Films with (001) faces: calculated density of states near the Fermi level and surface energy

Listed below are density of states near the Fermi level and surface energy for 8 films with (001) faces. None of the values is measured, since all come from PBE calculations in Quantum ESPRESSO 7.5.

```
crystal	crystal structure	film	DOS within 0.2 eV of the Fermi level (states/eV per atom)	surface energy (J/m²)
FeCo(001)	Imma	4.0 Å	0.8	2.18
TiN(001)	rock salt	4.3 Å	0.6	1.34
Ga2Ni3Sb2(001)	C2/m	10.3 Å	0.4	0.57
Al2Ni(001)	Immm	16.0 Å	0.5	1.60
PtBi2(001)	Pa-3	10.3 Å	0.4	0.46
In2B(001)	Pnnm	3.8 Å	0.5	0.52
Nb3Mo4(001)	C2/m	21.3 Å	0.7	2.92
HfTa2C3(001)	Immm	4.8 Å	0.7	3.84
```

Where the surface energy is higher, the density of states near the Fermi level is usually higher as well. One exception concerns HfTa2C3(001) and FeCo(001). Of the two, HfTa2C3(001) has the higher surface energy, at 3.84 J/m² compared with 2.18 J/m². Its density of states near the Fermi level of 0.7 states/eV per atom is nevertheless lower than the 0.8 states/eV per atom found for FeCo(001).